Calculated band gap, mean nearest-neighbour distance and density of crystals that contain strontium

In the table below, 12 crystals that contain strontium are listed together with their band gap, mean nearest-neighbour distance and density, which were calculated with GAM using VASP 6.6.1.

| crystal | structure | band gap (eV) | mean nearest-neighbour distance (Å) | density (g/cm³) |
|---|---|---|---|---|
| SrCa2PN | P4/mmm | 0.0 | 2.62 | 3.021 |
| SrRu2O6 | P-31m | 0.0 | 2.02 | 5.029 |
| SrB2C2 | I4/mcm | 0.5 | 1.82 | 3.701 |
| BaSrSnO4 | Cmc2_1 | 2.5 | 2.22 | 5.873 |
| SrHF | P4/nmm | 2.8 | 2.55 | 3.486 |
| SrCa2Te3 | P-3m1 | 1.8 | 3.29 | 4.213 |
| Sr2NbAlO6 | Fm-3m | 2.9 | 2.11 | 5.320 |
| SrMnSn | P4/nmm | 0.0 | 3.09 | 4.861 |
| Sr2PdO3 | Immm | 0.1 | 2.21 | 5.696 |
| SrSnO3 | I4/mcm | 1.5 | 2.20 | 6.073 |
| Sr2NiCuP2 | P-6m2 | 0.0 | 2.61 | 4.813 |
| Sr2NiCuSb2 | P-6m2 | 0.0 | 2.89 | 5.495 |

The density ranges from 3.021 g/cm³ for SrCa2PN to 6.073 g/cm³ for SrSnO3. The mean nearest-neighbour distance and the density do not appear to be related in any clear way here. The 5 crystals that contain oxygen have a mean density of 5.598 g/cm³, the others one of 4.227 g/cm³. For SrCa2PN and Sr2NiCuP2, the mean nearest-neighbour distance is almost equal (2.62 Å and 2.61 Å), while the density is clearly not (3.021 g/cm³ and 4.813 g/cm³).